We calculated the formation energy, density of states near the Fermi level and volume per atom of 15 crystals that contain copper. The method was N12, and the program was VASP. The mean atomic mass is given for reference. It is obtained from the formula, not from the calculations. Some of these crystals exist only on paper. Calculations of this kind do not show whether all of them can be made.

```
crystal     structure  formation energy (eV/atom)  DOS within 0.2 eV of the Fermi level (states/eV per atom)  volume per atom (Å³)  mean atomic mass (u)
BaCu3O4          Cmmm                     −1.0526                                                        0.3                  14.8                  49.0
BeCu3O4         P-43m                     −0.9256                                                        0.7                   9.8                  33.0
Al4CuIr5       P4/mmm                     −0.7520                                                        0.2                  13.2                 113.3
Al4Ni5Cu       P4/mmm                     −0.6008                                                        0.4                  11.4                  46.5
InCuPd2        I4/mmm                     −0.4598                                                        0.2                  15.2                  97.8
NiCuPdSn         Pmmm                     −0.3506                                                        0.4                  14.1                  86.8
Ti5Al4Cu       P4/mmm                     −0.3394                                                        0.9                  15.5                  41.1
NiCuPdSb         Pmmm                     −0.2879                                                        0.7                  14.2                  87.6
BeCu3S4         P-43m                     −0.2809                                                        0.6                  16.1                  41.0
InNiCuPd         Pmmm                     −0.2726                                                        0.3                  14.1                  85.9
InNi2Cu        I4/mmm                     −0.1562                                                        0.3                  12.9                  73.9
Ni3CuSn2       P6/mmm                     −0.1252                                                        0.5                  15.7                  79.5
CdCu2PbTe4      I-42m                     −0.1196                                                        0.2                  30.7                 119.6
Cu2HgSbS4       I-42m                     −0.1115                                                        0.4                  21.6                  72.2
BeCu3Te4        P-43m                     −0.0327                                                        0.6                  23.8                  88.8
```

The volume per atom of CdCu2PbTe4 is the largest in this set, at 30.7 Å³. At the other end, BeCu3O4 has a volume per atom of 9.8 Å³. Sorting by formation energy roughly sorts the crystals by volume per atom as well. Where the formation energy is higher, the volume per atom is usually larger. InNi2Cu and InCuPd2 run against this trend. InNi2Cu has the higher formation energy (−0.1562 eV/atom against −0.4598 eV/atom). Yet its volume per atom is smaller, at 12.9 Å³ against 15.2 Å³.